This table gives calculated values of the distance to the site's neighbours and substitution energy for 12 cobalt-doped crystals, with every calculation done in VASP 6.6.1 at the PBEsol level.

| crystal | crystal structure | defect | mean distance to neighbours (Å) | substitution energy (eV) |
|---|---|---|---|---|
| Ba6Ni5O15 | R32 | Co-doped, cell of 26 atoms | 1.895 | -0.8 |
| NiS2 | Pa-3 | Co-doped, cell of 24 atoms | 2.265 | -0.4 |
| NaFeAs | P4/nmm | Co-doped, cell of 24 atoms | 2.320 | -0.4 |
| PdIrGe | P4/nmm | Co-doped, cell of 24 atoms | 2.683 | -0.3 |
| AuPt3 | Cu3Au type | Co-doped, cell of 32 atoms | 2.732 | -0.2 |
| Fe2Ni | CdI2 type | Co-doped, cell of 27 atoms | 2.415 | -0.1 |
| AlIr | CsCl type | Co-doped, cell of 32 atoms | 2.527 | 0.5 |
| IrMo3 | Pm-3n | Co-doped, cell of 32 atoms | 2.711 | 0.7 |
| Cu2ZnSnS4 | I-42m | Co-doped, cell of 32 atoms | 2.212 | 0.8 |
| Al3NiPt | P3m1 | Co-doped, cell of 30 atoms | 2.543 | 1.3 |
| GaAgTe2 | I-42d | Co-doped, cell of 32 atoms | 2.468 | 1.5 |
| Mg2AlIN2 | I-4m2 | Co-doped, cell of 30 atoms | 2.031 | 3.1 |

For these crystals, the distance to the site's neighbours and the substitution energy vary without any clear connection to each other. Of all the crystals in the table, Co-doped AuPt3 has the largest distance to the site's neighbours at 2.732 Å, while Co-doped Ba6Ni5O15 has the smallest distance to the site's neighbours at 1.895 Å.

It is assumed that the defects are neutral, and the energies correspond to exchanging atoms with the pure elements.